Each row below is one of 11 films that contain magnesium, with its surface energy and density of states near the Fermi level as calculated by VASP 6.6.1 using r2SCAN.

```
crystal,crystal structure,film,surface energy (J/m²),DOS within 0.2 eV of the Fermi level (states/eV per atom)
MgGaNi2(110),Heusler,6.2 Å,1.365,0.56
MgPd2Pt5(100),I4/mmm,7.8 Å,1.975,1.09
MgZr(11-20),R-3m,7.6 Å,1.431,1.02
Mg2Sc(10-10),P6_3/mmc,11.1 Å,0.915,1.12
MgZn2(001),C2/c,4.8 Å,0.586,0.42
LaMg2Zn2(100),I4/mmm,8.6 Å,0.985,0.74
BaMg2(10-10),P6_3/mmc,17.0 Å,0.481,0.86
Mg2Cu2SnSb(100),Pmn2_1,8.7 Å,0.947,0.36
MgAl2AgAu2(10-10),P-3m1,11.6 Å,1.201,0.28
Mg2Sc6O(111),Fm-3m,15.6 Å,1.264,0.95
MgCu4P2(001),P4_2/mnm,7.4 Å,0.936,0.36
```

The surface energy spans from 0.481 J/m² for BaMg2(10-10) up to 1.975 J/m² for MgPd2Pt5(100). We see no clear connection between surface energy and density of states near the Fermi level across these crystals.